Computed data for crystals that contain phosphorus: mean nearest-neighbour distance, heat capacity at 300 K and transverse speed of sound

For 19 crystals that contain phosphorus, the table gives the mean nearest-neighbour distance, heat capacity at 300 K and transverse speed of sound as calculated with PBEsol in VASP. The calculations leave open whether all of these crystals can be made, and some of them exist only on paper.

```
crystal       structure  mean nearest-neighbour distance (Å)  isobaric heat capacity at 300 K (J/(K·mol of atoms))  transverse speed of sound (km/s)
AlGa3P4            P3m1                                 2.36                                                 21.59                               3.7
ZrCoP      half-Heusler                                 2.44                                                 22.33                               3.6
VP            NiAs type                                 2.37                                                 21.46                               4.7
Al3AsP2            Imm2                                 2.38                                                 21.16                               3.9
La2PSe           P4/mmm                                 2.99                                                 24.37                               2.7
BaLiP          P6_3/mmc                                 2.84                                                 23.11                               2.8
ZnGeP2            I-42d                                 2.34                                                 21.97                               3.5
BPSe4               I-4                                 2.09                                                 21.55                               2.1
La4P3Te           Pm-3m                                 3.04                                                 24.33                               2.7
B4Sb3P            P-43m                                 2.11                                                 17.93                               4.1
LuScP2O8          I-4m2                                 1.66                                                 16.68                               3.9
BaNaP             P-62m                                 3.10                                                 24.46                               2.5
GaAlP2            P-4m2                                 2.36                                                 21.27                               3.9
Cu3PSe4           P-43m                                 2.35                                                 23.95                               2.1
AlGaBP3            P3m1                                 2.16                                                 19.95                               4.3
K4CdAsP             R3m                                 2.93                                                 24.88                               1.8
In2AsP            P-4m2                                 2.58                                                 23.29                               2.3
BaSrLi2P2          Imm2                                 2.76                                                 22.90                               3.1
La4P3Se           Pm-3m                                 2.99                                                 24.13                               2.9
```

The transverse speed of sound is highest for VP (4.7 km/s) and lowest for K4CdAsP (1.8 km/s). The crystals with a higher transverse speed of sound mostly have a lower heat capacity at 300 K. One exception is La4P3Se, whose transverse speed of sound (2.9 km/s) is higher than that of BPSe4 (2.1 km/s) while its heat capacity at 300 K (24.13 J/(K·mol of atoms)) is higher than that of BPSe4 (21.55 J/(K·mol of atoms)). The mean transverse speed of sound is 4.0 km/s for the 4 crystals that contain aluminium and 3.0 km/s for the others.